This entry covers 7 silicon vacancies in crystals that contain silicon. Their density of states near the Fermi level, outward shift of the neighbours and defect formation energy were calculated with PBEsol, using the unnamed code.

```
crystal     crystal structure                                      defect  DOS within 0.4 eV of the Fermi level (states/eV per atom)  mean outward shift of neighbours (Å)  defect formation energy (eV)
TiSi2                    Cmcm  Si vacancy (8-fold site), cell of 29 atoms                                                      0.331                                   0.0                         0.548
BaPtSi3                  I4mm  Si vacancy (5-fold site), cell of 24 atoms                                                      0.334                                   0.3                         1.568
ThOsSi3                  I4mm  Si vacancy (5-fold site), cell of 24 atoms                                                      0.357                                   0.1                         2.216
ThLaPt4Si4               Cmmm  Si vacancy (site 2 of 2), cell of 29 atoms                                                      0.549                                   0.0                         2.386
Ti3PtSi4                   Pm  Si vacancy (site 3 of 4), cell of 31 atoms                                                      0.608                                  −0.1                         1.050
Ti3NbSi3Ge                 Pm  Si vacancy (site 2 of 3), cell of 31 atoms                                                      0.667                                   0.0                         2.386
UOs2Si2                I4/mmm                Si vacancy, cell of 29 atoms                                                      1.219                                  −0.3                         3.863
```

The density of states near the Fermi level and the defect formation energy tend to rise together. Some crystals do not follow this. The Si vacancy in Ti3PtSi4 and the Si vacancy in ThOsSi3 do not fit the tendency. The density of states near the Fermi level is 0.608 states/eV per atom for the Si vacancy in Ti3PtSi4 and 0.357 states/eV per atom for the Si vacancy in ThOsSi3. The defect formation energy is 1.050 eV for the Si vacancy in Ti3PtSi4 and 2.216 eV for the Si vacancy in ThOsSi3, so the defect formation energy of the Si vacancy in Ti3PtSi4 is lower. The defects are neutral. Their energies are for atoms exchanged with the pure elements.